Crystals that contain mercury and their maximum atomic spin moments

For 9 crystals that contain mercury, the table gives maximum atomic spin moments. The values come from PBE calculations run in FLEUR MaX-R8.1. Mean atomic masses come straight from the formulas, not from the calculations.

| crystal | mean atomic mass (u) | max. spin moment of an atom (μB) |
|---|---|---|
| CdCo2Hg (Heusler) | 107.7 | 1.2 |
| Mn2Co4HgGe (R-3m) | 77.4 | 2.9 |
| Mn6Hg2CN (P4/mmm) | 75.7 | 3.0 |
| Mn2Hg2Te3Se (P3m1) | 121.6 | 3.1 |
| MnHg3 (P4/mmm) | 164.2 | 4.1 |
| MnHgTe2 (R3m) | 127.7 | 4.3 |
| Eu2CdHg (Heusler) | 154.2 | 6.8 |
| GdHgPb (P6_3/mmc) | 188.3 | 7.0 |
| GdTlHg (P6_3/mmc) | 187.4 | 7.0 |

As a rule, the entries with a larger maximum atomic spin moment are also those with a higher mean atomic mass. The trend does not hold for Mn6Hg2CN and CdCo2Hg. Although the maximum atomic spin moment of Mn6Hg2CN is larger (3.0 μB versus 1.2 μB), its mean atomic mass is lower (75.7 u versus 107.7 u). For the 5 entries that contain manganese, the mean maximum atomic spin moment comes to 3.5 μB, while the rest come to 5.5 μB.

Some of these crystals exist only on paper, and calculations like these cannot show which ones can be made.